Crystals that contain gallium: Fermi velocity and density of states near the Fermi level

The Fermi velocity and density of states near the Fermi level of 7 crystals that contain gallium were calculated with LDA in GPAW 26.7.0 and are tabulated below. The calculations use structures relaxed earlier with r2SCAN. Mean atomic masses derive from the formulas, not from the calculations.

| crystal | mean Fermi velocity (×10⁵ m/s) | mean atomic mass (u) | DOS within 0.2 eV of the Fermi level (states/eV per atom) |
|---|---|---|---|
| GaP (rock salt) | 8.375 | 50.3 | 0.5 |
| GaAuTe2 (P-3m1) | 7.176 | 130.5 | 0.5 |
| Ga2TeS (R-3m) | 8.297 | 74.8 | 0.4 |
| GaP (WC type) | 10.681 | 50.3 | 0.4 |
| GaAuSe2 (P-3m1) | 5.713 | 106.2 | 0.4 |
| Ga2PN (P-3m1) | 8.923 | 46.1 | 0.3 |
| GaAuS2 (P-3m1) | 3.841 | 82.7 | 0.3 |

The highest Fermi velocity, 10.681 ×10⁵ m/s, belongs to GaP (WC type), the lowest, 3.841 ×10⁵ m/s, to GaAuS2. Mean atomic mass and Fermi velocity tend to move in opposite directions, a higher mean atomic mass mostly going with a lower Fermi velocity. The tendency does not hold for GaAuTe2 and GaAuS2: the mean atomic mass of GaAuTe2 is higher (130.5 u against 82.7 u), while its Fermi velocity is higher (7.176 ×10⁵ m/s against 3.841 ×10⁵ m/s). The 3 crystals that contain gold have a mean Fermi velocity of 5.577 ×10⁵ m/s, the others one of 9.069 ×10⁵ m/s. In the series GaAuS2 3.841 ×10⁵ m/s, GaAuSe2 5.713 ×10⁵ m/s, GaAuTe2 7.176 ×10⁵ m/s, where one element moves down a group of the periodic table, the Fermi velocity rises at each step.